# Computed electron affinity, ionisation energy and minimum direct gap of selected films that contain arsenic

The following electron affinity, ionisation energy and minimum direct gap of 7 films that contain arsenic come from calculations I ran in VASP 6.6.1 with PBEsol. Before these calculations, I relaxed all structures with PBE.

<table>
<tr><th>crystal</th><th>crystal structure</th><th>film</th><th>electron affinity (eV)</th><th>ionisation energy (eV)</th><th>minimum direct gap (eV)</th></tr>
<tr><td>Al2AsP(11-20)</td><td>P3m1</td><td>7.9 Å</td><td>3.9</td><td>5.69</td><td>1.76</td></tr>
<tr><td>Ga3AlAs4(010)</td><td>Cm</td><td>8.1 Å</td><td>3.9</td><td>5.30</td><td>1.49</td></tr>
<tr><td>Al3AsN2(100)</td><td>Imm2</td><td>8.2 Å</td><td>3.8</td><td>5.28</td><td>1.49</td></tr>
<tr><td>AlGa2As3(11-20)</td><td>P3m1</td><td>6.1 Å</td><td>4.9</td><td>5.17</td><td>0.60</td></tr>
<tr><td>Al2Ga2SbAs3(11-20)</td><td>R3m</td><td>10.4 Å</td><td>4.3</td><td>4.95</td><td>0.88</td></tr>
<tr><td>ZnSiAsP(11-20)</td><td>R3m</td><td>3.9 Å</td><td>4.4</td><td>4.90</td><td>0.61</td></tr>
<tr><td>InAs(110)</td><td>zinc blende</td><td>13.1 Å</td><td>4.4</td><td>4.87</td><td>0.46</td></tr>
</table>

Crystals with a larger minimum direct gap mostly have a higher ionisation energy as well. Al2Ga2SbAs3(11-20) goes against this. Its minimum direct gap is larger than that of AlGa2As3(11-20) (0.88 eV against 0.60 eV), yet its ionisation energy is lower (4.95 eV against 5.17 eV). Al2AsP(11-20) has the highest ionisation energy in the table, at 5.69 eV, and InAs(110) the lowest, at 4.87 eV.